The table lists the mean nearest-neighbour distance, surface energy and work function of 8 films with (110) faces, calculated with LDA in VASP.

| crystal | crystal structure | film | mean nearest-neighbour distance (Å) | surface energy (J/m²) | work function (eV) |
|---|---|---|---|---|---|
| Li(110) | fcc | 10.7 Å | 2.967 | 0.590 | 3.064 |
| Nb(110) | bcc | 13.8 Å | 2.762 | 2.414 | 4.778 |
| HfTi2(110) | C2/m | 11.5 Å | 2.752 | 2.204 | 3.666 |
| AlIr(110) | CsCl type | 6.3 Å | 2.543 | 2.319 | 5.276 |
| GaIr(110) | CsCl type | 10.8 Å | 2.543 | 1.437 | 5.259 |
| WSi2(110) | I4/mmm | 4.5 Å | 2.523 | 2.559 | 4.627 |
| MnRh(110) | CsCl type | 12.5 Å | 2.516 | 2.429 | 5.013 |
| HfC(110) | rock salt | 6.5 Å | 2.146 | 3.985 | 3.621 |

The table shows a broad inverse relation between surface energy and mean nearest-neighbour distance: a higher surface energy usually accompanies a smaller mean nearest-neighbour distance. The trend does not hold for Nb(110) relative to GaIr(110): surface energy 2.414 J/m² against 1.437 J/m², mean nearest-neighbour distance 2.762 Å against 2.543 Å. The crystal with the higher surface energy thus has the larger mean nearest-neighbour distance. The surface energy ranges from 0.590 J/m² for Li(110) to 3.985 J/m² for HfC(110).